We calculated the minimum direct gap and effective electron mass of 13 crystals of space group Amm2 with HSE06 in VASP 6.6.1. The table reports the results. The mean atomic mass in the table comes from the chemical formula, not from the calculations.

| crystal | minimum direct gap (eV) | mean atomic mass (u) | electron mass (mₑ) |
|---|---|---|---|
| ZnCd3TeSe2S | 0.9 | 90.0 | 0.12 |
| HfCd2Cu4SnS8 | 1.7 | 64.5 | 0.23 |
| Mg3ZnTeSe2S | 1.8 | 57.0 | 0.21 |
| BaTiO3 | 4.4 | 46.6 | 0.80 |
| VTlF8 | 4.2 | 40.7 | 0.55 |
| Al3InP4 | 2.2 | 40.0 | 0.32 |
| B8SbAsP6 | 1.8 | 29.3 | 0.29 |
| Li8SnPbO8 | 3.6 | 28.3 | 0.58 |
| Al3BP4 | 1.8 | 27.0 | 0.49 |
| Li8ZrSnO8 | 5.1 | 21.9 | 0.67 |
| Li8GeSnO8 | 5.1 | 20.8 | 0.59 |
| Li8TiSnO8 | 5.3 | 19.4 | 0.72 |
| Li8SiSnO8 | 5.3 | 18.4 | 0.65 |

Crystals with a larger effective electron mass tend to have a larger minimum direct gap as well. BaTiO3 and Li8SiSnO8 form an exception. The effective electron mass of BaTiO3 (0.80 mₑ) is larger than that of Li8SiSnO8 (0.65 mₑ). Even so, the minimum direct gap of BaTiO3 (4.4 eV) is smaller than that of Li8SiSnO8 (5.3 eV).